For 10 crystals of space group Fm-3m that contain chlorine we calculated the band gaps with LDA, using FLEUR MaX-R8.1. The results are collected in the table below. The geometries were taken from earlier relaxations performed with r2SCAN. Unlike the other columns, the mean atomic mass is obtained from the formula rather than from the calculations.

\begin{tabular}{lrr}
\hline
crystal & band gap (eV) & mean atomic mass (u) \\
\hline
Na3YCl6 & 3.612 & 37.06 \\
K2PbClF6 & 0.000 & 43.48 \\
K2AgSbCl6 & 1.082 & 52.05 \\
Rb2PbClF6 & 0.000 & 52.76 \\
K2AuSbCl6 & 0.000 & 60.96 \\
Cs2PbClF6 & 0.000 & 62.25 \\
Cs2NaSbCl6 & 2.901 & 62.33 \\
Cs2ZrCl6 & 3.524 & 63.30 \\
Cs2TeCl6 & 2.555 & 67.35 \\
Cs2AgBiCl6 & 1.587 & 79.54 \\
\hline
\end{tabular}

The mean atomic mass gives no useful indication of the band gap for the crystals listed here. Crystals that contain lead, of which there are 3, show a mean band gap of 0.000 eV, against 2.180 eV for the rest of the table.